Calculated values of maximum zone-centre phonon frequency without LO shift, longitudinal speed of sound, transverse speed of sound and bulk modulus follow for 9 crystals of three elements. Method: MACE-MPA-0. Program: MACE.

| crystal | max. phonon at Γ, no LO shift (cm⁻¹) | longitudinal speed of sound (km/s) | transverse speed of sound (km/s) | bulk modulus (GPa) |
|---|---|---|---|---|
| In6As5P (P3m1) | 304.32 | 4.025 | 2.0 | 54.6 |
| Ga2SbAs (P-4m2) | 226.14 | 4.093 | 2.3 | 50.9 |
| NiCu3Ru2 (P-3m1) | 233.66 | 5.327 | 2.7 | 187.7 |
| HfTiSi4 (F222) | 334.23 | 6.728 | 3.9 | 153.7 |
| ZrMnO3 (R3c) | 691.47 | 6.955 | 3.4 | 162.1 |
| Zr2PC (P4/mmm) | 374.12 | 7.082 | 4.2 | 154.4 |
| CoRuSi2 (P2_1) | 430.63 | 7.120 | 4.0 | 217.5 |
| MnRhP4 (P2/m) | 395.61 | 7.554 | 4.4 | 173.2 |
| TaNb4N5 (Amm2) | 569.38 | 8.212 | 4.3 | 406.0 |

ZrMnO3 has the highest maximum zone-centre phonon frequency without LO shift in the table, at 691.47 cm⁻¹, and Ga2SbAs the lowest, at 226.14 cm⁻¹. The tendency is for the longitudinal speed of sound to be higher in crystals whose maximum zone-centre phonon frequency without LO shift is higher. ZrMnO3 goes against this. Its maximum zone-centre phonon frequency without LO shift is higher than that of MnRhP4 (691.47 cm⁻¹ against 395.61 cm⁻¹), yet its longitudinal speed of sound is lower (6.955 km/s against 7.554 km/s).